For 8 crystals of three elements, I calculated density, mean nearest-neighbour distance and formation energy with LDA in SIESTA, and the table collects them. The column for mean atomic mass doesn't depend on the calculations at all, only on the formula. Keep in mind that volumes from LDA are usually a bit smaller than measured ones, which makes the densities slightly too high.

| crystal | density (g/cm³) | mean nearest-neighbour distance (Å) | mean atomic mass (u) | formation energy (eV/atom) |
|---|---|---|---|---|
| GeSb2Te4 (I-4m2) | 6.366 | 2.969 | 118.1 | 0.017 |
| GaInTe2 (P6_3mc) | 5.857 | 2.662 | 109.9 | -0.277 |
| Hf3NiSi4 (Pm) | 9.530 | 2.453 | 88.3 | -0.650 |
| TiPtS4 (P2/m) | 5.878 | 2.397 | 61.9 | -1.006 |
| TaV3N4 (R-3m) | 9.146 | 2.055 | 48.7 | -1.634 |
| Co2NiSi6 (P-3m1) | 5.140 | 2.273 | 38.3 | -0.591 |
| Mg3CuO4 (Cm) | 3.863 | 2.005 | 25.1 | -2.522 |
| VBO4 (Cmmm) | 4.426 | 1.726 | 21.0 | -2.250 |

There is a tendency for mean nearest-neighbour distance and formation energy to rise together: where the mean nearest-neighbour distance is larger, the formation energy is usually higher too. Not every crystal follows the trend. For Hf3NiSi4 the mean nearest-neighbour distance is 2.453 Å, larger than the 2.273 Å of Co2NiSi6, and still its formation energy (-0.650 eV/atom) is lower than that of Co2NiSi6 (-0.591 eV/atom). Of all entries, GeSb2Te4 shows the highest formation energy, 0.017 eV/atom, and Mg3CuO4 the lowest, -2.522 eV/atom.